Band gap, ionisation energy and electron affinity of sheets that contain sulfur: calculated values

For each of 15 sheets that contain sulfur, the table gives the band gap, ionisation energy and electron affinity as calculated with HSE06@PBE in GPAW 26.7.0. I took the structures from an earlier relaxation with PBE+D3(BJ).

```
crystal                   form  band gap (eV)  ionisation energy (eV)  electron affinity (eV)
In2S3                 2 layers          1.587                    7.36                    5.77
ZrSn3S8               2 layers          1.747                    7.22                    5.47
Zr2HfS6           single layer          2.078                    6.91                    4.84
ZrHfS4                3 layers          1.917                    6.87                    4.96
HfS2                  2 layers          2.054                    6.87                    4.82
InS      turned 180°, S over S          2.295                    6.69                    4.39
Bi2S3       parallel, S over S          1.556                    6.63                    5.08
GaS         parallel, S over S          3.002                    6.57                    3.57
HfPtS4                2 layers          1.639                    6.55                    4.91
AsPS3             single layer          3.014                    6.39                    3.38
Bi2Se2S           single layer          1.517                    6.31                    4.80
Hf3Se5S           single layer          1.377                    6.02                    4.64
MoS2                  2 layers          1.765                    5.62                    3.86
WS2                   3 layers          1.638                    5.33                    3.69
Bi2S2O            single layer          1.225                    5.22                    3.99
```

In this set, In2S3 has the largest electron affinity and AsPS3 the smallest electron affinity, with values of 5.77 eV and 3.38 eV. The electron affinity and the ionisation energy tend to move together in this set: crystals with a larger electron affinity usually have a higher ionisation energy.

An exception to this is Hf3Se5S. Its electron affinity (4.64 eV) is larger than that of GaS (3.57 eV), yet its ionisation energy (6.02 eV) is lower than the 6.57 eV of GaS. Comparing Bi2S2O with AsPS3 gives another exception, since for Bi2S2O a larger electron affinity (3.99 eV against 3.38 eV) comes together with an ionisation energy that is lower (5.22 eV against 6.39 eV).